Results for crystals that contain fluorine: band gaps

This table collects calculated values of band gaps for 11 crystals that contain fluorine. The calculations used Hartree–Fock as implemented in the unnamed plane-wave code. The column of mean atomic masses is taken from the formulas rather than computed.

| crystal | mean atomic mass (u) | band gap (eV) |
|---|---|---|
| BeF2 (P3_121) | 15.7 | 20.61 |
| KMgF3 (cubic perovskite) | 24.1 | 19.79 |
| CaZnF4 (I4_1/a) | 30.2 | 17.96 |
| SrMgF4 (Cmc2_1) | 31.3 | 18.87 |
| KZnF3 (cubic perovskite) | 32.3 | 17.19 |
| ZnF2 (rutile) | 34.5 | 17.06 |
| RbZnF3 (cubic perovskite) | 41.6 | 17.19 |
| SrF2 (fluorite) | 41.9 | 18.40 |
| HgF2 (fluorite) | 79.5 | 12.76 |
| PbF2 (fluorite) | 81.7 | 12.78 |
| TlF (Pbcm) | 111.7 | 9.09 |

Crystals with a larger band gap tend to have a lower mean atomic mass. Compare SrF2 with KZnF3. The band gap is 18.40 eV for SrF2 and 17.19 eV for KZnF3. The mean atomic mass, however, is 41.9 u for SrF2 and 32.3 u for KZnF3, so it is higher for SrF2. At 20.61 eV, the band gap of BeF2 is the largest in the table. At the other end stands TlF, with 9.09 eV.